# The elastic constant C33 and elastic constant C11 of crystals that contain gallium from calculation

Below are the elastic constant C33 and elastic constant C11 of 7 crystals that contain gallium. They were calculated, not measured. The method was PBE+D4, and the program was CP2K. The mean atomic mass was taken from the formula. The calculations do not affect it.

| crystal | C33 (GPa) | C11 (GPa) | mean atomic mass (u) |
|---|---|---|---|
| Ga2TeSe (P-6m2) | 38.8 | 80.07 | 87 |
| GaInSe2 (P-6m2) | 20.2 | 78.52 | 86 |
| GaInS2 (P-6m2) | 49.2 | 93.03 | 62 |
| Al2GaAs3 (P3m1) | 143.4 | 135.66 | 58 |
| AlGa2As2P (I-4m2) | 112.8 | 144.72 | 58 |
| GaInN2 (P3m1) | 293.8 | 240.24 | 53 |
| GaBP2 (R3m) | 286.2 | 210.70 | 36 |

- The table shows a tendency. A higher elastic constant C11 usually comes with a higher elastic constant C33.
- AlGa2As2P does not fit this pattern when set beside Al2GaAs3. Its elastic constant C11 is higher, 144.72 GPa against 135.66 GPa. Its elastic constant C33 is lower, 112.8 GPa against 143.4 GPa.
- The elastic constant C11 ranges from 78.52 GPa for GaInSe2 to 240.24 GPa for GaInN2.